Calculated band gap, mean nearest-neighbour distance and electron affinity of 14 films that contain bismuth (PBEsol, GPAW).

```
crystal             crystal structure                     film  band gap (eV)  mean nearest-neighbour distance (Å)  electron affinity (eV)
BiVO4(001)                     I4_1/a                    5.8 Å          2.599                               1.8103                    4.67
Bi3SbTe3S3(010)                    Cm                    6.3 Å          0.815                               2.6477                    4.23
Li2LuBiS4(010)                   C2/m                    5.8 Å          0.565                               2.5508                    4.22
BiS2(001)                        C2/m                   13.2 Å          1.031                               2.4263                    3.88
GaBi(110)                 zinc blende                    4.5 Å          0.626                               2.7051                    3.81
K3Na2Bi5S10(11-20)                  –  10 Å, Na at the surface          1.069                               2.7662                    3.73
Bi2SeO2(100)                   I4/mmm                    7.7 Å          1.400                               2.3051                    3.50
Bi2TeO2(101)                        –   8 Å, Bi at the surface          0.961                               2.3498                    3.22
CaMg2Bi2(0001)                  P-3m1                    7.6 Å          0.738                               2.9146                    3.19
TlBiS2(11-20)                    R-3m                    4.1 Å          1.854                               2.6555                    3.14
Rb2K3Bi5S10(11-20)                  –  10 Å, Rb at the surface          1.192                               2.8081                    2.97
BaLiBi(11-20)                   P-6m2                    9.7 Å          0.164                               2.9526                    2.64
BaNaBi(10-10)                   P-62m                   22.3 Å          0.336                               3.3524                    2.38
CsNa2Bi(110)                  Heusler                   11.5 Å          0.162                               3.3227                    2.32
```

On the whole, the mean nearest-neighbour distance is smaller where the electron affinity is larger. Compared with Bi2SeO2(100), Bi3SbTe3S3(010) has the larger electron affinity (4.23 eV against 3.50 eV), yet its mean nearest-neighbour distance of 2.6477 Å is larger than the 2.3051 Å of Bi2SeO2(100).

The mean electron affinity is 2.81 eV among the 3 crystals that contain sodium and 3.59 eV among the others. At 4.67 eV, the electron affinity of BiVO4(001) is the largest electron affinity in the table. At 2.32 eV, that of CsNa2Bi(110) is the smallest electron affinity.